Calculated formation energy, mean nearest-neighbour distance and density of crystals of space group P2_1/m that contain germanium

PET-OMat-S calculations in UPET gave the formation energy, mean nearest-neighbour distance and density listed here for 6 crystals of space group P2_1/m that contain germanium. Mean atomic mass comes from the formula, not from the calculations.

\begin{tabular}{lrrrr}
\hline
crystal & formation energy (eV/atom) & mean atomic mass (u) & mean nearest-neighbour distance (Å) & density (g/cm³) \\
\hline
Ni4SiGe3 & -0.333 & 60.1 & 2.34 & 7.522 \\
NiPtSiGe & -0.474 & 88.6 & 2.39 & 10.043 \\
HfNiSiGe & -0.403 & 84.5 & 2.44 & 8.460 \\
Ru2SiGe & -0.384 & 75.7 & 2.46 & 8.774 \\
Pd2SiGe & -0.488 & 78.4 & 2.48 & 8.194 \\
HfTiSiGe & -0.697 & 81.8 & 2.58 & 8.110 \\
\hline
\end{tabular}

Where the formation energy is higher, the mean nearest-neighbour distance tends to be smaller. The trend fails for Ru2SiGe against NiPtSiGe. With the higher formation energy (-0.384 eV/atom against -0.474 eV/atom), Ru2SiGe has the larger mean nearest-neighbour distance (2.46 Å against 2.39 Å). For the 3 crystals that contain nickel, the formation energy averages -0.403 eV/atom. For the others it averages -0.523 eV/atom. The formation energy is highest for Ni4SiGe3, at -0.333 eV/atom, and lowest for HfTiSiGe, at -0.697 eV/atom.